**Elastic constant C44 and volume per atom of crystals of space group Fm-3m, calculated values**

Using the unnamed code with PBEsol, the elastic constant C44 and volume per atom were calculated for 19 crystals of space group Fm-3m, and the results are collected below.

| crystal | C44 (GPa) | volume per atom (Å³) |
|---|---|---|
| Cu7Rh | 92 | 11.68 |
| Cu7Au | 87 | 12.15 |
| Sr2ScNbO6 | 83 | 13.08 |
| K2TaBiO6 | 79 | 13.51 |
| TiPd7 | 107 | 14.54 |
| AlPt7 | 91 | 14.83 |
| Ba2ZrPbO6 | 71 | 15.06 |
| NbMo3 | 89 | 15.80 |
| LiAg7 | 55 | 16.40 |
| CuAu7 | 40 | 16.43 |
| CaMnF6 | 10 | 16.47 |
| Sc6Ga2O | 57 | 18.02 |
| Mg2Sc6C | 57 | 21.26 |
| Ca6AuSiN2 | 40 | 21.55 |
| Rb2SnCl6 | 8 | 28.65 |
| Rb2SeBr6 | 9 | 31.85 |
| Cs2SnBr6 | 8 | 35.06 |
| Cs2HfI6 | 8 | 42.50 |
| BaCa3 | 16 | 43.93 |

LiAg7 and CaMnF6 have nearly the same volume per atom (16.40 Å³ and 16.47 Å³) but clearly different values of elastic constant C44 (55 GPa and 10 GPa). Volume per atom and elastic constant C44 broadly run against each other in this set, with a larger volume per atom usually matched by a lower elastic constant C44. The tendency does not hold for BaCa3 and Rb2SnCl6. Although BaCa3 has a larger volume per atom (43.93 Å³, against 28.65 Å³ for Rb2SnCl6), its elastic constant C44 of 16 GPa is higher than the 8 GPa of Rb2SnCl6. The comparison of TiPd7 with Cu7Au yields a further exception. Of the two, TiPd7 has the larger volume per atom, 14.54 Å³ as opposed to 12.15 Å³. Its elastic constant C44, however, is higher: 107 GPa for TiPd7 against 87 GPa for Cu7Au. A mean elastic constant C44 of 22 GPa is found for the 3 entries that contain calcium, as against 59 GPa for the others.